**Sheets that contain selenium: ionisation energy and minimum direct gap**

This table gives calculated ionisation energy and minimum direct gap for 6 sheets that contain selenium. The calculations used LDA and were run in GPAW 26.7.0. The structures come from an earlier relaxation with r2SCAN.

```
crystal      ionisation energy (eV)  minimum direct gap (eV)
BiAs5Te7Se2                     5.3                      0.6
ZrSeS                           6.2                      0.8
ZrHfSn2Se8                      6.1                      0.9
SnSeS                           6.4                      1.0
VReSe4                          5.4                      1.1
Al3Se2S                         6.1                      1.9
```

In this set, the ionisation energy and the minimum direct gap seem to vary independently of each other. By minimum direct gap, Al3Se2S comes out on top with 1.9 eV and BiAs5Te7Se2 at the bottom with 0.6 eV.